Density of states near the Fermi level and mean nearest-neighbour distance calculated for crystals of space group Pm-3m

VASP calculations at the MS2 level were carried out for 7 crystals of space group Pm-3m, and the resulting density of states near the Fermi level and mean nearest-neighbour distance are tabulated below.

```
crystal  DOS within 0.2 eV of the Fermi level (states/eV per atom)  mean nearest-neighbour distance (Å)
NbO                                                          0.366                               2.1205
TiTa3C4                                                      0.287                               2.2102
Y3AlO                                                        0.582                               2.5502
Zr4C3N                                                       0.193                               2.3332
Y3GaO                                                        0.551                               2.5289
Y3InO                                                        0.589                               2.5745
Sc3PbC                                                       0.511                               2.4651
```

The mean nearest-neighbour distance is mostly larger where the density of states near the Fermi level is higher. An exception is formed by NbO and Zr4C3N: the density of states near the Fermi level of NbO (0.366 states/eV per atom) is higher than that of Zr4C3N (0.193 states/eV per atom), yet its mean nearest-neighbour distance (2.1205 Å) is smaller than that of Zr4C3N (2.3332 Å). The series Y3AlO 2.5502 Å, Y3GaO 2.5289 Å, Y3InO 2.5745 Å differs only in one element, taken successively further down its group. No steady trend in the mean nearest-neighbour distance is seen. Of all entries, the mean nearest-neighbour distance is largest for Y3InO (2.5745 Å) and smallest for NbO (2.1205 Å).